# Computed change in volume per atom, distance to the site's neighbours and maximum gap near the Fermi level for a set of point defects in crystals that contain nitrogen

For 17 point defects in crystals that contain nitrogen, the change in volume per atom, distance to the site's neighbours and maximum gap near the Fermi level are given in the following table. The values were obtained from calculations with r2SCAN in GPAW.

| crystal | crystal structure | defect | change in volume (%) | mean distance to neighbours (Å) | max. gap near the Fermi level (eV) |
|---|---|---|---|---|---|
| GaAlN2 | P3m1 | 12.5% C | 1.551 | 2.03 | 1.537 |
| Al5InN6 | P31m | Sn-doped, cell of 36 atoms | 2.996 | 2.12 | 3.079 |
| Cu3N | ReO3 type | O-doped, cell of 32 atoms | 0.481 | 1.94 | 0.324 |
| Si2GeN4 | spinel | S-doped, cell of 28 atoms | 5.254 | 2.22 | 1.444 |
| Al5GaN6 | P3m1 | 20% Si | 0.083 | 1.86 | 3.233 |
| B6P5N | Cm | 20% S | 0.203 | 2.02 | 0.798 |
| SiGe5N8 | Pm | Bi-doped, cell of 28 atoms | 4.740 | 2.13 | 0.813 |
| Ge3N4 | I-43d | C-doped, cell of 28 atoms | 1.088 | 1.91 | 1.634 |
| InAlN2 | Cm | 16.7% Si | -0.232 | 1.81 | 1.375 |
| ZnSiN2 | R-3m | Al-doped, cell of 28 atoms | 0.511 | 2.11 | 2.796 |
| TiSiN2O | P2_1 | 25% Sc | 2.555 | 2.04 | 2.897 |
| AlIn2N3 | P3m1 | S-doped, cell of 36 atoms | 3.589 | 2.48 | 0.583 |
| Al2B3N5 | Cm | 6.67% C | 0.707 | 1.55 | 2.649 |
| BN | wurtzite | 12.5% C | 1.875 | 1.59 | 4.582 |
| B2PN | P-4m2 | Se-doped, cell of 32 atoms | 1.357 | 2.00 | 0.678 |
| Si5GeN8 | Cc | Ce-doped, cell of 28 atoms | 5.166 | 2.17 | 1.760 |
| Si3N4 | I-43d | S-doped, cell of 28 atoms | 4.684 | 2.12 | 3.564 |

- The largest change in volume per atom in the table is found for S-doped Si2GeN4 (5.254 %), and the smallest change in volume per atom for InAlN2 with 16.7% Si (-0.232 %).
- In general, the change in volume per atom tends to be larger where the distance to the site's neighbours is larger. This is a tendency, not a strict rule.
- An exception to this tendency is formed by B6P5N with 20% S and BN with 12.5% C. The distance to the site's neighbours of B6P5N with 20% S is larger (2.02 Å against 1.59 Å), yet its change in volume per atom (0.203 %) is smaller than that of BN with 12.5% C (1.875 %).
- The table can be split into the 6 crystals that contain silicon and the rest. The mean change in volume per atom is 3.818 % for the first group and 1.245 % for the second.
- If Sn-doped Al5InN6 is compared with Al-doped ZnSiN2, almost equal values of distance to the site's neighbours are found, 2.12 Å and 2.11 Å. The change in volume per atom is clearly different, though: 2.996 % and 0.511 %.